## The shear modulus and maximum zone-centre phonon frequency without LO shift of crystals of space group Cmmm

Here are 13 crystals of space group Cmmm, each with its shear modulus and maximum zone-centre phonon frequency without LO shift. None of these numbers is measured. They come from PET-OMat-S calculations that I ran in UPET.

\begin{tabular}{lrr}
\hline
crystal & shear modulus (GPa) & max. phonon at Γ, no LO shift (cm⁻¹) \\
\hline
WMoO6 & 105.5 & 964.7 \\
GeSnO4 & 89.8 & 738.5 \\
VIr3O8 & 97.1 & 723.1 \\
V8N5 & 115.3 & 698.1 \\
ZrHfTi2N4 & 137.6 & 625.2 \\
CdCo6Cu2Si3 & 83.7 & 404.3 \\
TaAl6W & 82.3 & 397.8 \\
Y2AlGaPt8 & 51.6 & 340.5 \\
Fe4Co3Pd & 48.7 & 261.2 \\
CrCu5 & 49.1 & 255.2 \\
Ni3Ag2Ru5 & 77.6 & 237.7 \\
FePd3 & 61.6 & 236.1 \\
Y2MgNiAu & 24.5 & 218.3 \\
\hline
\end{tabular}

The highest shear modulus in the table belongs to ZrHfTi2N4, at 137.6 GPa, and the lowest to Y2MgNiAu, at 24.5 GPa. I see a general tendency for the maximum zone-centre phonon frequency without LO shift to be higher when the shear modulus is higher. It is a tendency, not a law. ZrHfTi2N4 and GeSnO4 break the pattern. With 137.6 GPa, ZrHfTi2N4 has the higher shear modulus (against 89.8 GPa for GeSnO4), while its maximum zone-centre phonon frequency without LO shift of 625.2 cm⁻¹ is lower than the 738.5 cm⁻¹ of GeSnO4.